# Results for iron-doped crystals that contain silicon: distance to the site's neighbours and change in volume per atom

The table lists the distance to the site's neighbours and change in volume per atom of 9 iron-doped crystals that contain silicon, calculated with PET-OMat-S in UPET 0.3.1.

```
crystal     crystal structure                      defect  mean distance to neighbours (Å)  change in volume (%)
Ta2Si                  I4/mcm  Fe-doped, cell of 24 atoms                           2.5841                  -0.3
NiPdSi2                Pmn2_1  Fe-doped, cell of 32 atoms                           2.5191                  -1.6
AlCo2Si2                P-3m1  Fe-doped, cell of 30 atoms                           2.3914                  -0.3
SiGe                    P-6m2  Fe-doped, cell of 36 atoms                           2.3699                   0.0
VCoSi            half-Heusler  Fe-doped, cell of 48 atoms                           2.3354                   0.1
NiSi2                fluorite  Fe-doped, cell of 48 atoms                           2.3124                  -0.8
Co3Ni2Si10               Immm  Fe-doped, cell of 30 atoms                           2.3110                   0.2
TaSiC2                 P6_3mc  Fe-doped, cell of 32 atoms                           1.9921                   0.3
Si2GeN4                    Pm  Fe-doped, cell of 28 atoms                           1.8281                   1.4
```

In most cases, where the change in volume per atom is larger, the distance to the site's neighbours is smaller. The tendency does not hold for Fe-doped SiGe and Fe-doped NiSi2. Although Fe-doped SiGe has a larger change in volume per atom (0.0 %, compared with -0.8 %), its distance to the site's neighbours is larger: 2.3699 Å against 2.3124 Å. With 2.5841 Å, Fe-doped Ta2Si has the largest distance to the site's neighbours of all, while the distance to the site's neighbours of Fe-doped Si2GeN4, 1.8281 Å, is the smallest in the table.